# Table of gap between filled and empty levels and maximum atomic spin moment for point defects in crystals that contain oxygen

The gap between filled and empty levels and maximum atomic spin moment shown for these 8 point defects in crystals that contain oxygen come from AM05 calculations run in Quantum ESPRESSO. Before these calculations, the structures had been relaxed with r2SCAN.

| crystal | crystal structure | defect | gap between filled and empty levels (eV) | max. spin moment of an atom (μB) |
|---|---|---|---|---|
| Bi2SeO2 | I4/mmm | Li-doped, cell of 25 atoms | 0.00 | 0.0 |
| LaNbO4 | I4_1/a | 25% Hf | 0.00 | 0.1 |
| PbTiO3 | P4mm | 25% In | 0.00 | 0.2 |
| HfSiO4 | I4_1/amd | 25% Na | 0.00 | 0.4 |
| LaY2Sc3O9 | Cm | Ca-doped, cell of 30 atoms | 0.02 | 0.4 |
| YTaO4 | P2/c | 12.5% N | 0.00 | 0.5 |
| YNbO4 | C2/c | Y vacancy, cell of 23 atoms | 0.06 | 0.5 |
| In6WO12 | R-3 | 8.33% N | 0.38 | 0.6 |

In most cases, a crystal with a larger maximum atomic spin moment also has a larger gap between filled and empty levels. YTaO4 with 12.5% N has a larger maximum atomic spin moment than Ca-doped LaY2Sc3O9 (0.5 μB against 0.4 μB). Its gap between filled and empty levels, at 0.00 eV, is nevertheless smaller than the 0.02 eV of Ca-doped LaY2Sc3O9.